For 6 films with (110) faces I calculated the ionisation energy, minimum direct gap and electron affinity with HSE06@PBE, using GPAW, and collected the results in the table below. Before these calculations, the structures had been relaxed with a different method, PBE.

```
crystal      crystal structure                    film  ionisation energy (eV)  minimum direct gap (eV)  electron affinity (eV)
CsI(110)             CsCl type                  13.2 Å                    5.61                    4.235                    1.38
MgTe(110)          zinc blende                   6.9 Å                    6.17                    3.126                    3.11
AgGaS2(110)              I-42d                   8.2 Å                    6.80                    2.716                    4.14
ZnTe(110)                    –  9 Å, Te at the surface                    5.73                    2.526                    3.20
GaP(110)           zinc blende                  15.6 Å                    5.75                    2.465                    3.92
SnSeS(110)                Imma                  10.8 Å                    6.42                    1.290                    5.13
```

The electron affinity ranges from 1.38 eV for CsI(110) up to 5.13 eV for SnSeS(110). On the whole, minimum direct gap and electron affinity move in opposite directions here. Where the minimum direct gap is larger, the electron affinity is usually smaller. For AgGaS2(110) and ZnTe(110), the minimum direct gap is 2.716 eV and 2.526 eV, and the electron affinity is 4.14 eV and 3.20 eV. Here the crystal with the larger minimum direct gap has the larger electron affinity, against the tendency.